## Computed band gap, electron affinity and ionisation energy of films with (110) faces

Listed: 14 films with (110) faces, with their band gap, electron affinity and ionisation energy from PBE calculations in CP2K. Structural relaxation was done separately, with PBEsol.

| crystal | crystal structure | film | band gap (eV) | electron affinity (eV) | ionisation energy (eV) |
|---|---|---|---|---|---|
| SrCaPBr(110) | P4/mmm | 12.3 Å | 0.76 | 2.6 | 3.34 |
| Sc4GaN5(110) | C2/m | 5.9 Å | 1.06 | 2.4 | 3.42 |
| Sc2AlGaN4(110) | P4/mmm | 6.5 Å | 0.30 | 3.5 | 3.79 |
| NaSi2N3(110) | Cmc2_1 | 9.5 Å | 3.15 | 1.3 | 4.46 |
| Pb2TeSe(110) | Pmc2_1 | 6.3 Å | 1.03 | 3.5 | 4.49 |
| GaAgTe2(110) | I-42d | 6.7 Å | 0.81 | 4.1 | 4.93 |
| Mg4ZnO5(110) | C2/m | 8.5 Å | 1.61 | 3.3 | 4.94 |
| In5As3P2(110) | – | 11 Å, P at the surface | 0.68 | 4.3 | 5.02 |
| In2Si2O7(110) | C2/m | 15.6 Å | 2.41 | 4.9 | 7.26 |
| Mg2P2O7(110) | C2/m | 5.0 Å | 4.50 | 2.8 | 7.27 |
| CaV2O6(110) | C2/m | 13.7 Å | 2.56 | 4.8 | 7.34 |
| ScTaO4(110) | I4_1md | 7.1 Å | 3.46 | 4.2 | 7.69 |
| ZrSiO4(110) | I4_1/amd | 4.7 Å | 3.97 | 3.8 | 7.82 |
| SnSiO4(110) | C222_1 | 15.3 Å | 2.61 | 5.9 | 8.52 |

The band gap is largest for Mg2P2O7(110) (4.50 eV) and smallest for Sc2AlGaN4(110) (0.30 eV). Ionisation energy and band gap mostly rise together: a higher ionisation energy usually means a larger band gap. This does not hold for In5As3P2(110) and Sc4GaN5(110). The ionisation energy of In5As3P2(110), 5.02 eV, exceeds the 3.42 eV of Sc4GaN5(110), but the band gap of In5As3P2(110) is smaller: 0.68 eV against 1.06 eV. Likewise, SnSiO4(110) has a higher ionisation energy than Mg2P2O7(110) (8.52 eV compared with 7.27 eV), whereas its band gap is smaller (2.61 eV compared with 4.50 eV). NaSi2N3(110) and Pb2TeSe(110) have nearly the same ionisation energy (4.46 eV and 4.49 eV) but clearly different band gaps: 3.15 eV and 1.03 eV.